Calculations with PBE in Quantum ESPRESSO provided the density, volume per atom and formation energy for the 8 crystals that contain copper in the following table.

```
crystal     structure  density (g/cm³)  volume per atom (Å³)  formation energy (eV/atom)
CuBiF4           R-3m              6.5                14.807                     −1.7772
Al2CuO4        spinel              4.4                 9.739                     −2.2236
Cu2ZnSnS4       I-42m              4.5                20.470                     −0.4603
Ni2Cu3           C2/m              9.0                11.393                      0.0249
RbKCu2F6        Fm-3m              4.4                13.878                     −2.0705
Ti2NiCu3W2       I4mm             10.6                13.980                      0.0672
NiCu3            Pmmm              8.9                11.585                      0.0149
KCuHgI4          P222              4.1                47.434                     −0.6821
```

For density, the extremes are Ti2NiCu3W2 with 10.6 g/cm³ and KCuHgI4 with 4.1 g/cm³. There is a tendency for the density to be higher where the formation energy is higher. One case against the tendency: KCuHgI4, with a higher formation energy than Al2CuO4 (−0.6821 eV/atom against −2.2236 eV/atom), has a density of 4.1 g/cm³, which is lower than the 4.4 g/cm³ of Al2CuO4. Taking only the 3 crystals that contain nickel, the mean density comes to 9.5 g/cm³. The remaining crystals give 4.8 g/cm³.